# A table of density of states near the Fermi level, change in volume per atom and distance to the site's neighbours for zirconium-doped crystals

The table below lists the density of states near the Fermi level, change in volume per atom and distance to the site's neighbours of 7 zirconium-doped crystals, all calculated with PBE in VASP 6.6.1.

| crystal | crystal structure | defect | DOS within 0.4 eV of the Fermi level (states/eV per atom) | change in volume (%) | mean distance to neighbours (Å) |
|---|---|---|---|---|---|
| Ti2CN | P4/mmm | Zr-doped, cell of 32 atoms | 0.31 | 1.983 | 2.2163 |
| ScTiN2 | Pmmn | Zr-doped, cell of 32 atoms | 0.29 | 1.807 | 2.2164 |
| TiNbSi2 | Immm | Zr-doped, cell of 32 atoms | 0.54 | 1.036 | 2.8780 |
| Ta | bcc | Zr-doped, cell of 32 atoms | 1.32 | 0.618 | 2.9257 |
| Hf4CN3 | Pm-3m | Zr-doped, cell of 32 atoms | 0.28 | 0.264 | 2.3083 |
| ScTaMo4 | F-43m | Zr-doped, cell of 24 atoms | 0.59 | 0.213 | 3.1523 |
| ScCd3 | P6_3/mmc | Zr-doped, cell of 24 atoms | 0.60 | -0.294 | 3.1316 |

Of all the entries, Zr-doped Ti2CN reaches the largest change in volume per atom and Zr-doped ScCd3 the smallest change in volume per atom, at 1.983 % and -0.294 % respectively. On the whole, a larger distance to the site's neighbours goes with a smaller change in volume per atom in this table. Compared with Zr-doped Hf4CN3, Zr-doped TiNbSi2 has the larger distance to the site's neighbours (2.8780 Å against 2.3083 Å). Even so, its change in volume per atom is larger: 1.036 % against 0.264 %. A mean change in volume per atom of 1.609 % is found for the 3 crystals that contain titanium, compared with 0.200 % for the others.